Calculated quantities: band gaps. Set: 7 crystals that contain sulfur. Method: mBJ. Program: VASP. Structures used in these calculations had been relaxed with PBEsol. Mean atomic masses are obtained from the formulas, not from the calculations.

```
crystal	structure	mean atomic mass (u)	band gap (eV)
Na2S	antifluorite	26.01	5.0
Lu2MgS4	I-42d	71.78	3.4
Mg2Zn3CdS6	P3m1	45.79	3.3
LiLu2AgS4	Pm	74.12	3.3
MgZn3Se2S2	Cm	55.31	3.1
Zn3Te2S	C222	80.57	2.3
Cd6SeS5	P3m1	76.14	2.2
```

- Of all entries, Na2S has the largest band gap, 5.0 eV, and Cd6SeS5 the smallest, 2.2 eV.
- In general, where the band gap is larger, the mean atomic mass is lower.
- Compare Lu2MgS4 (band gap 3.4 eV, mean atomic mass 71.78 u) with Mg2Zn3CdS6 (band gap 3.3 eV, mean atomic mass 45.79 u). Here the crystal with the larger band gap has the higher mean atomic mass.